Calculated static permittivity, band gap and electronic permittivity of crystals that contain yttrium

We calculated the static permittivity, band gap and electronic permittivity of 10 crystals that contain yttrium with PBEsol, using the unnamed plane-wave code. The results are given in the table.

```
crystal    structure  static relative permittivity  band gap (eV)  electronic relative permittivity
Y2ScInN4         R3m                         52.73            0.8                               9.9
Y3InN4          C2/m                         49.92            1.0                               9.4
YAlInN3         P3m1                         40.08            1.5                               8.4
YSc2Al2N5       R-3m                         37.09            0.3                               8.9
YAl4N5          C2/m                         31.49            1.8                               6.5
LaY3O6            Cm                         22.24            4.0                               4.6
LaYV2O8          I-4                         17.85            2.8                               5.0
YAl3O6            R3                         13.98            5.0                               3.8
YAuO2       P6_3/mmc                         12.06            2.6                               5.7
YAuS2           R-3m                         10.85            1.6                               6.4
```

The band gap is largest for YAl3O6 and smallest for YSc2Al2N5. In general, a higher electronic permittivity goes with a smaller band gap, with some exceptions. The tendency does not hold for Y2ScInN4 and YSc2Al2N5. Although the electronic permittivity of Y2ScInN4 is higher (9.9 against 8.9), its band gap is larger (0.8 eV against 0.3 eV). The mean band gap is 3.6 eV over the 4 crystals that contain oxygen and 1.2 eV over the remaining ones.

Calculated with PBEsol, band gaps are usually smaller than in measurements. The calculations say nothing about whether each of these crystals can be made. Some are known only on paper.